The mean nearest-neighbour distance and density shown here for 12 crystals of space group Cm were not measured but calculated, with SevenNet-l3i5 as implemented in SevenNet. The column for the mean atomic mass was determined by the formula of each compound, not by the calculations.

| crystal | mean nearest-neighbour distance (Å) | density (g/cm³) | mean atomic mass (u) |
|---|---|---|---|
| ZnCd5Te3Se3 | 2.6967 | 5.4 | 103.93 |
| Ge2As2Te4S | 2.6360 | 5.5 | 93.06 |
| Ge2TeSe | 2.7012 | 5.6 | 87.96 |
| Cd3HgS4 | 2.5748 | 5.2 | 83.26 |
| AlGa2InSe6 | 2.4682 | 4.7 | 75.51 |
| AlGa4SbAs3P | 2.4677 | 4.7 | 68.34 |
| Sr3Cu2PbO6 | 2.1490 | 6.4 | 57.76 |
| La2LuAlO6 | 2.0805 | 6.5 | 57.58 |
| HfTiNb2O8 | 1.9851 | 5.8 | 45.01 |
| AlIn2B2P5 | 2.1144 | 4.1 | 43.31 |
| Al2AsN | 2.0567 | 3.7 | 35.72 |
| Sc2Zn2AlInO8 | 1.9985 | 4.7 | 35.03 |

- Of the crystals in the table, Ge2TeSe had the largest mean nearest-neighbour distance, at 2.7012 Å, and HfTiNb2O8 the smallest, at 1.9851 Å.
- Crystals with a larger mean nearest-neighbour distance generally also had a higher mean atomic mass.
- An exception to this tendency was Al2AsN: its mean nearest-neighbour distance was larger than that of HfTiNb2O8 (2.0567 Å against 1.9851 Å), yet its mean atomic mass was lower (35.72 u against 45.01 u).